The table below gives the band gaps of 20 crystals that contain selenium, as calculated with PBE+D3(BJ) in Quantum ESPRESSO 7.5. Structural relaxation had been carried out beforehand with PBEsol. The mean atomic mass is not a result of the calculations but follows directly from the formula.

\begin{tabular}{lrrr}
\hline
crystal & structure & mean atomic mass (u) & band gap (eV) \\
\hline
AlGaSe3 & C2/m & 67 & 0.00 \\
Be4TeSe3 & P-43m & 50 & 2.00 \\
Bi2SeO2 & I4/mmm & 106 & 0.51 \\
ZnHg6Te6Se & R3m & 151 & 0.00 \\
ZnSe2 & Pa-3 & 74 & 0.75 \\
Zn2Hg2Te2SeS & P3m1 & 112 & 0.00 \\
In2CuAgSe4 & I-4 & 90 & 0.00 \\
Zn2HgSeS2 & P3m1 & 79 & 0.60 \\
InSbSe4 & Cmmm & 92 & 0.00 \\
CsRbK2Se6 & Cm & 77 & 0.73 \\
Mg3CdTe3Se & Pmm2 & 81 & 1.72 \\
CdSe & zinc blende & 96 & 0.59 \\
ZnHgTeSe & P3m1 & 118 & 0.00 \\
Cd4Pb2Se3S3 & P3m1 & 100 & 1.10 \\
Be2TeSe & P-4m2 & 56 & 1.80 \\
Cd3Se2S & Imm2 & 88 & 0.70 \\
Zn3SeS2 & P3m1 & 57 & 1.62 \\
AlCuSe2 & I-42d & 62 & 0.99 \\
SiSe2 & P3\_221 & 62 & 1.46 \\
Zn7Se3S4 & R3m & 59 & 1.51 \\
\hline
\end{tabular}

A mean band gap of 0.15 eV is found for the 4 crystals that contain mercury, compared with 0.97 eV for the rest. The band gap and the mean atomic mass broadly run in opposite directions: the crystals with a larger band gap mostly have a lower mean atomic mass. This does not hold for Cd4Pb2Se3S3 and AlGaSe3. The band gap of Cd4Pb2Se3S3 is larger (1.10 eV against 0.00 eV), but its mean atomic mass is higher, at 100 u against 67 u. It cannot be concluded from these calculations that all of the crystals can be made. Some of them have so far existed only on paper.